This table gives electron affinity and mean nearest-neighbour distance for 9 films that contain aluminium. Calculations done in VASP at the PBEsol level.

| crystal | crystal structure | film | electron affinity (eV) | mean nearest-neighbour distance (Å) |
|---|---|---|---|---|
| ScAlInN3(001) | – | 10 Å, Al at the surface | 4.820 | 2.065 |
| AlIn4Sb5(100) | Imm2 | 6.9 Å | 4.558 | 2.765 |
| AlInSbAs(11-20) | R3m | 6.5 Å | 4.847 | 2.574 |
| YAlO3(11-20) | R-3c | 5.3 Å | 2.341 | 1.912 |
| AlGa3AsP3(11-20) | R3m | 9.7 Å | 4.515 | 2.350 |
| Al3In2As2P3(11-20) | R3m | 8.1 Å | 4.198 | 2.398 |
| Al3In2SbAs4(11-20) | R3m | 4.2 Å | 3.740 | 2.473 |
| AlGaInSb3(010) | Imm2 | 4.4 Å | 4.063 | 2.650 |
| AlP(110) | – | 12 Å, P at the surface | 4.598 | 2.344 |

Mean nearest-neighbour distance runs from 1.912 Å for YAlO3(11-20) up to 2.765 Å for AlIn4Sb5(100). Mean nearest-neighbour distance shows no clear dependence on electron affinity in these rows. Similar electron affinity, different mean nearest-neighbour distance: ScAlInN3(001) (4.820 eV, 2.065 Å) and AlInSbAs(11-20) (4.847 eV, 2.574 Å).